Unnamed-code calculations with PBE gave the formation energy and density of the 11 crystals of space group P-62m tabulated below.

```
crystal   formation energy (eV/atom)  density (g/cm³)
Ni6Si2B                        −0.48            7.482
Mn2Sb                           0.21            7.870
Rb5AuSe3                       −0.84            3.717
K4GeCS6                        −0.72            2.045
Rb5AgSe3                       −0.84            3.345
Ba2H3S6N                       −0.62            3.012
Lu5Sc3Te                       −0.25            7.719
Lu3Sc5S                        −0.37            5.983
Rb5CuSe3                       −0.83            3.244
Lu3Sc5Te                       −0.27            6.237
Lu3Sc5Se                       −0.35            6.162
```

The density ranges from 2.045 g/cm³ for K4GeCS6 to 7.870 g/cm³ for Mn2Sb. Formation energy and density tend to rise together: a higher formation energy mostly means a higher density.

Ba2H3S6N and Rb5AuSe3 run against the tendency. Ba2H3S6N has the higher formation energy, −0.62 eV/atom against −0.84 eV/atom, yet the lower density, 3.012 g/cm³ against 3.717 g/cm³. The density grows steadily as one element is replaced by the next heavier member of its group (Lu3Sc5S 5.983 g/cm³, Lu3Sc5Se 6.162 g/cm³, Lu3Sc5Te 6.237 g/cm³).